For 13 crystals of space group Pmm2, the minimum direct gaps were calculated with HSE06@PBE using GPAW, and the results are given below. The crystal structures used here had been relaxed beforehand with r2SCAN. The mean atomic mass is not a calculated result but follows directly from the chemical formula.

| crystal | minimum direct gap (eV) | mean atomic mass (u) |
|---|---|---|
| TaNbSe5 | 1.6 | 95.5 |
| Cd3HgSe2S2 | 1.1 | 95.0 |
| Mg2Cd2Te2SeS | 1.8 | 80.0 |
| ZrHfPb2O6 | 3.7 | 78.0 |
| BaSn2PbO6 | 3.4 | 67.8 |
| TaNbS5 | 2.0 | 62.0 |
| AlInAsP | 1.8 | 61.9 |
| ZrHfSn2O6 | 2.8 | 60.3 |
| Ta3NbO10 | 4.3 | 56.8 |
| ZrHfGe2O6 | 3.1 | 51.1 |
| TaNbO5 | 4.6 | 50.6 |
| Al2InP3 | 2.2 | 43.6 |
| NaZr2AlO6 | 4.3 | 32.8 |

A tendency is seen for the minimum direct gap to be smaller where the mean atomic mass is higher. One deviation is found for ZrHfPb2O6 and Al2InP3. The mean atomic mass is 78.0 u for ZrHfPb2O6 and 43.6 u for Al2InP3, while the minimum direct gap is 3.7 eV and 2.2 eV, so the minimum direct gap of ZrHfPb2O6 is larger despite its higher mean atomic mass.